The following table gives the mean nearest-neighbour distance, formation energy and minimum direct gap of 8 crystals that contain gallium. Every value in it was calculated with r2SCAN in the unnamed code.

```
crystal     structure  mean nearest-neighbour distance (Å)  formation energy (eV/atom)  minimum direct gap (eV)
TaNbGa2O8          P2                               1.9214                       −2.63                     3.88
ScGa3O6            R3                               1.9404                       −2.49                     4.28
ScAl3Ga2N6       C2/m                               2.0337                       −1.10                     3.51
ScGaCu2S4       I-42m                               2.3141                       −1.04                     1.38
Al3Ga5N8         P3m1                               1.9137                       −1.01                     2.97
ScGaN2O8          P-4                               1.4626                       −0.97                     4.52
AlGa5P6            Cm                               2.3617                       −0.56                     2.15
Ga2AgAsSe2      I-4m2                               2.4783                       −0.49                     0.35
```

If I compare two crystals from the table, the one with the larger mean nearest-neighbour distance more often than not has the smaller minimum direct gap. Not every pair fits. For ScGa3O6 and Al3Ga5N8 the mean nearest-neighbour distance is 1.9404 Å and 1.9137 Å, the minimum direct gap 4.28 eV and 2.97 eV, so ScGa3O6 has the larger minimum direct gap in spite of its larger mean nearest-neighbour distance. These calculations do not tell me whether all of these crystals can be made, and some of them exist only on paper.